## Results for crystals that contain niobium: formation energy, density and mean nearest-neighbour distance

The table below lists the formation energy, density and mean nearest-neighbour distance of 16 crystals that contain niobium, which I calculated with MACE-MPA-0 in MACE.

| crystal | structure | formation energy (eV/atom) | density (g/cm³) | mean nearest-neighbour distance (Å) |
|---|---|---|---|---|
| Nb2Pb4O9 | P-3m1 | -1.906 | 7.74 | 2.15 |
| NbVCN | R3m | -0.740 | 6.99 | 2.12 |
| Nb3Au | Fm-3m | 0.079 | 10.92 | 2.86 |
| Nb2W2Si7Ge | Pm | -0.385 | 8.03 | 2.62 |
| BaSr3Sc2Nb2O12 | P4mm | -3.178 | 5.14 | 2.17 |
| RbLiTaNbO6 | R3m | -2.641 | 5.69 | 2.01 |
| NbV | P4/nmm | 0.045 | 7.58 | 2.69 |
| Ba3SrTaNbO9 | P3m1 | -3.060 | 6.25 | 2.19 |
| Nb6HgSn | Pm-3 | -0.038 | 9.63 | 2.73 |
| KNb2BiO6 | I-42m | -2.212 | 6.51 | 2.18 |
| Ba2NbSnO6 | P4/mmm | -2.625 | 6.55 | 2.25 |
| NbFe3 | Cu3Au type | 0.033 | 8.59 | 2.61 |
| NbRh | NiAs type | -0.042 | 8.94 | 2.65 |
| Ta3NbN5 | Cm | -1.096 | 11.45 | 2.12 |
| Nb7MoN8 | Pmmm | -0.822 | 8.10 | 2.20 |
| Nb4AlC3 | P6_3/mmc | -0.583 | 6.89 | 2.29 |

- Where the mean nearest-neighbour distance is larger, the formation energy is mostly higher as well.
- Compare Ba2NbSnO6 and NbVCN. The mean nearest-neighbour distance is 2.25 Å for Ba2NbSnO6 and 2.12 Å for NbVCN, the formation energy -2.625 eV/atom and -0.740 eV/atom. Here the crystal with the larger mean nearest-neighbour distance has the lower formation energy, contrary to the trend.
- Another exception I want to point out is Ba3SrTaNbO9 against Ta3NbN5: Ba3SrTaNbO9 has the larger mean nearest-neighbour distance (2.19 Å versus 2.12 Å), but its formation energy of -3.060 eV/atom is lower than the -1.096 eV/atom of Ta3NbN5.
- With 2.19 Å and 2.20 Å, Ba3SrTaNbO9 and Nb7MoN8 are almost equal in mean nearest-neighbour distance. Their formation energy, however, is -3.060 eV/atom and -0.822 eV/atom.